### Calculated minimum direct gaps of crystals that contain selenium

This table contains minimum direct gaps of 10 crystals that contain selenium. The values come from PBEsol calculations run in GPAW 26.7.0. All structures were first relaxed with PBE and then used as input. The column for mean atomic mass is computed from the formula alone.

| crystal | structure | mean atomic mass (u) | minimum direct gap (eV) |
|---|---|---|---|
| Zn4Te2SeS | Pm | 78 | 0.280 |
| Zn4TeSe2S | P3m1 | 72 | 0.263 |
| SiSnSe4 | Fmm2 | 77 | 0.921 |
| GeSn2Te2Se | P2_1/m | 107 | 0.194 |
| Na2SeO | P31m | 35 | 1.116 |
| BaLi2Se2 | I4/mmm | 62 | 1.602 |
| AgSbSe2 | P3m1 | 97 | 0.552 |
| SnSeS | I2_12_12_1 | 77 | 1.484 |
| Na2SeO4 | Fddd | 27 | 3.364 |
| SrTiCu2Se4 | Ama2 | 72 | 1.000 |

Minimum direct gap and mean atomic mass tend to move in opposite directions here. Crystals with a larger minimum direct gap mostly show a lower mean atomic mass. The tendency does not hold for SiSnSe4 compared with Zn4TeSe2S. With minimum direct gap values of 0.921 eV and 0.263 eV, their mean atomic masses are 77 u and 72 u, so the mean atomic mass of SiSnSe4 is higher. SnSeS and SrTiCu2Se4 also depart from the tendency. SnSeS has the larger minimum direct gap, 1.484 eV compared with 1.000 eV, but its mean atomic mass of 77 u is higher than the 72 u of SrTiCu2Se4. The minimum direct gap ranges from 0.194 eV for GeSn2Te2Se to 3.364 eV for Na2SeO4. The mean minimum direct gap is 0.246 eV among the 3 crystals that contain tellurium and 1.434 eV among the rest.